Listed are 16 crystals that contain iron with their Young's modulus and mean nearest-neighbour distance, as calculated by MEAM in LAMMPS.

| crystal | structure | Young's modulus (GPa) | mean nearest-neighbour distance (Å) |
|---|---|---|---|
| FePd3 | I4/mmm | 124.95 | 2.7052 |
| MnFeNi | I4mm | 145.70 | 2.5348 |
| FeCoNi6 | Fm-3m | 225.31 | 2.5054 |
| CrFeNi2 | Pmmm | 169.14 | 2.5045 |
| MnFe2Co2Ni7 | Pmmm | 222.18 | 2.5033 |
| MnFeCo6 | P4/mmm | 205.87 | 2.5010 |
| MnFeCo2Ni4 | Pmm2 | 208.33 | 2.4987 |
| MnFe2CoNi8 | C2/m | 217.94 | 2.4968 |
| MnFeCo3Ni3 | P4mm | 208.59 | 2.4942 |
| Mn3Fe13 | P4/mmm | 211.74 | 2.4852 |
| MnFe6 | C2/m | 211.53 | 2.4825 |
| MnFe2 | Fmmm | 193.14 | 2.4800 |
| MnFe2Co8Ni | Cmm2 | 209.36 | 2.4800 |
| MnFe6Co | P4/mmm | 211.72 | 2.4751 |
| Fe4Ni | C2/m | 192.96 | 2.4629 |
| Fe3CoNi | Fmm2 | 180.04 | 2.4539 |

No consistent tendency linking the Young's modulus to the mean nearest-neighbour distance is observed in the table.